# Computed effective electron mass and volume per atom of selected crystals of space group C2/m

Listed here are 6 crystals of space group C2/m with their effective electron mass and volume per atom. The values were calculated with optPBE-vdW, using VASP. Unlike the other columns, the mean atomic mass comes from the formula rather than from the calculations.

```
crystal     electron mass (mₑ)  volume per atom (Å³)  mean atomic mass (u)
Mg2TaN3                   0.41                  10.6                 45.26
Sc2InCu3O6                0.74                  13.6                 40.95
ScIn2Cu3O6                0.60                  14.0                 46.77
LaGaAu2O4                 0.33                  16.2                 83.32
LaScAu2O4                 0.49                  17.0                 80.23
LaInAu2O4                 0.43                  17.7                 88.96
```

The volume per atom is largest for LaInAu2O4 and smallest for Mg2TaN3, the two values being 17.7 Å³ and 10.6 Å³. Crystals with a larger volume per atom tend to have a higher mean atomic mass as well, although the relation is not strict. One exception is Sc2InCu3O6: its volume per atom of 13.6 Å³ is larger than the 10.6 Å³ of Mg2TaN3, but its mean atomic mass, 40.95 u, is lower than that of Mg2TaN3, 45.26 u. Crystals that contain lanthanum, 3 in number, show a mean volume per atom of 17.0 Å³, compared with 12.7 Å³ for the rest.

Such calculations leave open whether each of these crystals can be made, and some of them exist only on paper.